Calculated mean nearest-neighbour distance and surface energy of films that contain calcium

This entry covers 9 films that contain calcium. Their mean nearest-neighbour distance and surface energy were calculated with SevenNet-0, using SevenNet.

\begin{tabular}{lrrrr}
\hline
crystal & crystal structure & film & mean nearest-neighbour distance (Å) & surface energy (J/m²) \\
\hline
CaSnO3(10-11) & R-3 & 9.1 Å & 2.0819 & 1.22 \\
CaNiGe(100) & P4/nmm & 6.2 Å & 2.5457 & 0.73 \\
CaClF(11-20) & P6\_3/mmc & 5.9 Å & 2.3940 & 0.57 \\
CaCN2(11-20) & R-3m & 7.4 Å & 1.5183 & 0.56 \\
Ca2PbF6(10-10) & P-3m1 & 3.5 Å & 2.2506 & 0.42 \\
CaMg2(10-10) & P6\_3/mmc & 16.1 Å & 3.2414 & 0.40 \\
CaSe(001) & rock salt & 11.8 Å & 2.9437 & 0.32 \\
CaBi2(001) & Cmcm & 4.5 Å & 3.0747 & 0.29 \\
CaI2(001) & Pnnm & 9.1 Å & 3.0467 & 0.20 \\
\hline
\end{tabular}

Sorting by mean nearest-neighbour distance roughly sorts by surface energy in the opposite direction. The match is not exact. Compare CaNiGe(100) with CaCN2(11-20). The mean nearest-neighbour distance of CaNiGe(100) is larger, at 2.5457 Å versus 1.5183 Å. Its surface energy, at 0.73 J/m² versus 0.56 J/m², is higher all the same. Of all entries, CaMg2(10-10) shows the largest mean nearest-neighbour distance (3.2414 Å). The smallest mean nearest-neighbour distance belongs to CaCN2(11-20) (1.5183 Å).